### Results for sheets that contain lead: energy above the bulk and ionisation energy

Using PBE+D3(BJ) in Quantum ESPRESSO, we calculate the energy above the bulk and ionisation energy for each of 9 sheets that contain lead. The table shows the values.

```
crystal              form  energy above the bulk (J/m²)  ionisation energy (eV)
PbO          single layer                           0.4                     4.7
SnPbI4           3 layers                           0.2                     5.9
SnPb3I8      single layer                           0.2                     6.0
K2Pb3C3O9F2      2 layers                           0.5                     5.1
PbI2             3 layers                           0.2                     6.2
MgPb3I8          2 layers                           0.2                     6.1
CdPb3O4          2 layers                           0.4                     4.1
CdPbI4       single layer                           0.2                     6.1
HgPbTe2      single layer                           0.4                     5.2
```

PbI2 has the highest ionisation energy in the table, 6.2 eV, and CdPb3O4 has the lowest ionisation energy, 4.1 eV. We see energy above the bulk and ionisation energy move in opposite directions in most rows: a crystal with a higher energy above the bulk usually has a lower ionisation energy. K2Pb3C3O9F2 and CdPb3O4 go against this tendency. The energy above the bulk of K2Pb3C3O9F2 is higher (0.5 J/m² against 0.4 J/m²), yet its ionisation energy is higher (5.1 eV against 4.1 eV).